## Computed minimum direct gap and volume per atom of crystals that contain gallium

Values of minimum direct gap and volume per atom were calculated for 16 crystals that contain gallium using PBE+D3(BJ) in SIESTA and are tabulated here.

\begin{tabular}{lrr}
\hline
crystal & minimum direct gap (eV) & volume per atom (Å³) \\
\hline
GaAlSb2 (R3m) & 0.41 & 29.293 \\
GaAlSb2 (P3m1) & 0.27 & 29.274 \\
Ga2TeSe (R3m) & 0.28 & 27.749 \\
Ga3In3Se4S2 (Cm) & 0.60 & 25.837 \\
Ga3InSe4 (P3m1) & 0.48 & 25.671 \\
GaAs (wurtzite) & 0.40 & 23.397 \\
GaAlAs2 (Pmn2\_1) & 1.19 & 23.266 \\
AlGa2As3 (R3) & 0.69 & 23.255 \\
Ga5As4P (R3m) & 0.62 & 22.734 \\
Ga4As3P (Pm) & 0.65 & 22.701 \\
AgGaS2 (I-42d) & 1.11 & 21.608 \\
SrGaSiH (P3m1) & 1.10 & 18.378 \\
Ga2CS (P3m1) & 1.32 & 16.240 \\
GaInO3 (Cm) & 0.98 & 12.380 \\
GaAlN2 (P3m1) & 2.89 & 11.064 \\
AlGaO3 (R-3c) & 2.82 & 9.358 \\
\hline
\end{tabular}

The largest and smallest values of volume per atom are found for GaAlSb2 (R3m) (29.293 Å³) and AlGaO3 (9.358 Å³) respectively. The minimum direct gap mostly decreases as the volume per atom increases, with some exceptions. GaAlAs2 is an exception to this: its volume per atom is larger than that of Ga4As3P (23.266 Å³ against 22.701 Å³), yet its minimum direct gap is larger (1.19 eV against 0.65 eV). Averaged over the 3 crystals that contain selenium, the volume per atom is 26.419 Å³. For the rest of the table the mean is 20.227 Å³.